This table summarizes density and mean nearest-neighbour distance of 17 crystals of space group P2/m that contain niobium, as computed at the MACE-MPA-0 level with MACE. Unlike the other columns, the mean atomic mass comes from the formula alone.

| crystal | density (g/cm³) | mean atomic mass (u) | mean nearest-neighbour distance (Å) |
|---|---|---|---|
| Ti3NbO8 | 4.532 | 30.4 | 1.9913 |
| TiNb3O8 | 5.295 | 37.9 | 2.0203 |
| Hf3NbO8 | 8.258 | 63.0 | 2.0861 |
| Ti3Nb5N8 | 7.187 | 45.0 | 2.1431 |
| HfTi2NbN4 | 8.414 | 52.9 | 2.1579 |
| TiTa2NbN4 | 10.984 | 69.8 | 2.1649 |
| NaLiNb2N4 | 4.843 | 34.0 | 2.1991 |
| TiTaNb2C4 | 8.692 | 57.8 | 2.2126 |
| TiTa2NbC4 | 10.403 | 68.8 | 2.2137 |
| HfNb2MoN4 | 9.726 | 64.5 | 2.2171 |
| Hf6NbVN8 | 12.219 | 82.9 | 2.2219 |
| TiNbNi2Si4 | 5.662 | 46.3 | 2.4123 |
| TaNb7P8 | 6.859 | 67.4 | 2.4543 |
| NbMoAs4 | 7.702 | 81.4 | 2.5912 |
| ZrHfNb2Se8 | 6.804 | 90.6 | 2.7511 |
| ZrNb5 | 8.103 | 92.6 | 2.7965 |
| ScNb3 | 7.063 | 80.9 | 2.8449 |

Crystals with a higher mean atomic mass tend to have a larger mean nearest-neighbour distance as well. Compared with TiNbNi2Si4, TiTa2NbN4 has a higher mean atomic mass (69.8 u versus 46.3 u) and yet a smaller mean nearest-neighbour distance (2.1649 Å versus 2.4123 Å). An additional deviation involves Hf3NbO8 and NaLiNb2N4. Despite a higher mean atomic mass of 63.0 u against 34.0 u for NaLiNb2N4, Hf3NbO8 has a mean nearest-neighbour distance of 2.0861 Å, which is smaller than the value of 2.1991 Å for NaLiNb2N4. We find the smallest mean nearest-neighbour distance for Ti3NbO8, 1.9913 Å, and the largest for ScNb3, 2.8449 Å.